The band gap, volume per atom and density of states near the Fermi level of 12 crystals of space group R-3m were obtained from TM calculations run in VASP, and the results are tabulated here.

```
crystal   band gap (eV)  volume per atom (Å³)  DOS within 0.2 eV of the Fermi level (states/eV per atom)
MoB3                0.0                   9.1                                                        0.1
CoPdO2              0.0                  10.3                                                        0.2
Cu                  0.0                  11.3                                                        0.3
Sc2AsS              0.0                  18.9                                                        0.4
Sc2AsSe             0.0                  20.2                                                        0.4
Zr3C2               0.0                  15.5                                                        0.4
Sc2AsO              0.0                  15.3                                                        0.4
Sc2AsTe             0.0                  22.4                                                        0.4
Ti3C2               0.0                  12.0                                                        0.5
NiPdO2              0.0                  10.6                                                        0.6
Ta2Al3Co            0.0                  14.4                                                        0.8
Ir                  0.0                  14.1                                                        1.1
```

In this set of crystals, the density of states near the Fermi level gave no clear indication of the volume per atom. Of the crystals in the table, Sc2AsTe had the largest volume per atom, at 22.4 Å³, and MoB3 the smallest, at 9.1 Å³. Averaged over the 4 crystals that contain scandium, the volume per atom was 19.2 Å³. For the rest it was 12.2 Å³.